Density and shear modulus of crystals of space group Cm that contain selenium from calculation

For 13 crystals of space group Cm that contain selenium, the density and shear modulus listed here were calculated with PET-OMAD-S, using UPET 0.3.1.

```
crystal       density (g/cm³)  shear modulus (GPa)
ZnHg3Te2SeS               7.4                 14.9
MgCd6Te6Se                5.5                 13.1
ZnCd4SeS4                 5.0                 19.0
Cd5SeS4                   5.0                 15.9
Au2HgSnSe3S               8.0                 11.1
SnPb4Te2Se3               8.0                 19.8
Bi3SbTe3Se3               7.5                 17.2
MgZn4HgSe2S4              4.9                 23.3
Bi2Sb2Te5Se               7.2                 16.2
Na2MgSnSe3S               3.3                  5.7
LiGaSeS                   3.7                 15.9
Cu2HgSnSeS3               6.0                 21.4
Zn6Se5S                   5.2                 28.9
```

Although Cd5SeS4 and Bi2Sb2Te5Se are almost alike in shear modulus, at 15.9 GPa and 16.2 GPa, their densities of 5.0 g/cm³ and 7.2 g/cm³ are clearly apart. Within this set, knowing the shear modulus gives no clear indication of the density. The 5 crystals that contain tellurium have a mean density of 7.1 g/cm³, the others one of 5.1 g/cm³.